### Computed energy above the bulk and mean nearest-neighbour distance across single layers that contain selenium

Below are the energy above the bulk and mean nearest-neighbour distance of 7 single layers that contain selenium. All values come from rev-vdW-DF2 calculations run in Quantum ESPRESSO.

```
crystal      energy above the bulk (J/m²)  mean nearest-neighbour distance (Å)
ScAlSe3                              0.37                                2.463
GaSe                                 0.24                                2.466
NbBSe                                0.36                                2.301
Sc4Te5Se                             0.34                                2.800
Hf3Te2Se2S2                          0.25                                2.653
Sn2TeSe                              0.43                                2.825
PtSn3Se8                             0.31                                2.618
```

As far as this table goes, knowing the energy above the bulk says little about the mean nearest-neighbour distance.